For 8 films with (10-10) faces, the table gives the work function and density of states near the Fermi level. These are calculated values, obtained with PBE in CP2K. All calculations start from structures relaxed with PBEsol.

```
crystal         crystal structure                     film  work function (eV)  DOS within 0.2 eV of the Fermi level (states/eV per atom)
PdBi(10-10)             NiAs type                    7.4 Å                 4.3                                                       0.78
ZnNiSn2(10-10)              P-3m1                    3.6 Å                 4.2                                                       0.69
Pd2Si(10-10)                P-62m                   11.2 Å                 4.6                                                       0.27
TaMoN2(10-10)               P-3m1                    7.5 Å                 4.4                                                       0.43
TaCu(10-10)                  R-3m                    4.8 Å                 4.3                                                       0.88
LuY(10-10)                   R-3m                    6.0 Å                 2.9                                                       2.36
HfTaC2(10-10)                R-3m                    4.6 Å                 4.3                                                       0.57
SrCaLi4(10-10)                  –  11 Å, Sr at the surface                 2.5                                                       0.72
```

The density of states near the Fermi level is highest for LuY(10-10), with 2.36 states/eV per atom, and lowest for Pd2Si(10-10), with 0.27 states/eV per atom. The work function and the density of states near the Fermi level tend to move in opposite directions, so a larger work function usually comes with a lower density of states near the Fermi level. The trend does not hold for PdBi(10-10) and ZnNiSn2(10-10). With 4.3 eV against 4.2 eV, PdBi(10-10) has the larger work function, and still its density of states near the Fermi level, at 0.78 states/eV per atom, is higher than that of ZnNiSn2(10-10), at 0.69 states/eV per atom. A second exception is TaCu(10-10) against SrCaLi4(10-10): TaCu(10-10) has the larger work function (4.3 eV against 2.5 eV), yet its density of states near the Fermi level of 0.88 states/eV per atom is higher than the 0.72 states/eV per atom of SrCaLi4(10-10).